For 12 crystals of three elements, we calculated the bulk modulus and formation energy. The calculations used PBEsol and were carried out in SIESTA.

| crystal | bulk modulus (GPa) | formation energy (eV/atom) |
|---|---|---|
| GaInSb2 (P-4m2) | 46.2 | -0.088 |
| Hf2CdAg (P4mm) | 117.0 | -0.139 |
| Lu2MgGa (Heusler) | 63.3 | -0.312 |
| ZnHgSe2 (Cm) | 56.6 | -0.410 |
| LiInTe2 (I-42d) | 26.7 | -0.580 |
| YPt3B (R-3m) | 192.8 | -0.772 |
| Mg3ZnS4 (Pm-3m) | 82.5 | -1.322 |
| Ca2PCl (R-3m) | 39.2 | -1.801 |
| Rb4I3F (Pm-3m) | 12.6 | -1.914 |
| CsKBr2 (P-3m1) | 14.6 | -2.042 |
| ZnBeO2 (Pmn2_1) | 165.6 | -2.174 |
| CdSnF4 (R-3m) | 95.2 | -2.317 |

At the top of the formation energy scale sits GaInSb2, with -0.088 eV/atom. At the bottom sits CdSnF4, with -2.317 eV/atom. There is no clear link between the bulk modulus and the formation energy in these crystals.